### Crystals that contain tellurium: Poisson's ratio, elastic constant C12 and longitudinal speed of sound

Here are 12 crystals that contain tellurium with their Poisson's ratio, elastic constant C12 and longitudinal speed of sound. These values come from r2SCAN calculations run in GPAW.

| crystal | Poisson's ratio | C12 (GPa) | longitudinal speed of sound (km/s) |
|---|---|---|---|
| Mg2AlCuTe4 (I-42m) | 0.3231 | 37 | 4.0 |
| LaTe (rock salt) | 0.3237 | 14 | 3.7 |
| ZnCdTe2 (P-4m2) | 0.3143 | 22 | 3.5 |
| CdTe (rock salt) | 0.3101 | 35 | 3.5 |
| ZnCd2Te3 (I-4m2) | 0.3250 | 22 | 3.4 |
| AlCd2AuTe4 (I-42m) | 0.3402 | 40 | 3.4 |
| NbCu3Te3Se (R3m) | 0.2269 | 22 | 3.3 |
| Ga2TeSe2 (I4_1md) | 0.2123 | 13 | 3.3 |
| Hg4TeSe3 (P-43m) | 0.3723 | 42 | 2.9 |
| NaAuTe (P6_3/mmc) | 0.3402 | 67 | 2.7 |
| NbAu3Te3Se (R3m) | 0.2660 | 21 | 2.6 |
| GaTlTe2 (I4/mcm) | 0.2615 | 18 | 2.5 |

On the whole, elastic constant C12 and Poisson's ratio rise together here. Where the elastic constant C12 is higher, the Poisson's ratio is usually higher as well. NbCu3Te3Se and LaTe go against the trend. The elastic constant C12 is higher for NbCu3Te3Se (22 GPa versus 14 GPa), but the Poisson's ratio of NbCu3Te3Se (0.2269) is lower than that of LaTe (0.3237). If you take the 3 entries that contain gold, their elastic constant C12 averages 43 GPa. For the others the average is 25 GPa.